## Results for crystals that contain nickel: elastic constant C11 and elastic constant C12

For 9 crystals that contain nickel, the elastic constant C11 and elastic constant C12 were computed at the AM05 level in VASP 6.6.1 and are listed here.

```
crystal     structure  C11 (GPa)  C12 (GPa)
FeNi3      Cu3Au type        313      176.4
NiAu3      Cu3Au type        208      170.4
Ni3Pt      Cu3Au type        322      194.5
NiSi2        fluorite        204      142.0
NiPt3      Cu3Au type        373      223.5
ThNiSn   half-Heusler        233       46.0
MnNi3      Cu3Au type        288      158.1
AlNi        CsCl type        227      146.1
ThNi2     cubic Laves        195      119.1
```

On the whole, the elastic constant C11 tended to be higher where the elastic constant C12 was higher. An exception to this was found in NiAu3 compared with ThNiSn: 170.4 GPa against 46.0 GPa for the elastic constant C12, which is higher for NiAu3, but 208 GPa against 233 GPa for the elastic constant C11, which is lower for NiAu3. The highest elastic constant C11 in the table was found for NiPt3, at 373 GPa. The lowest elastic constant C11 was that of ThNi2, at 195 GPa.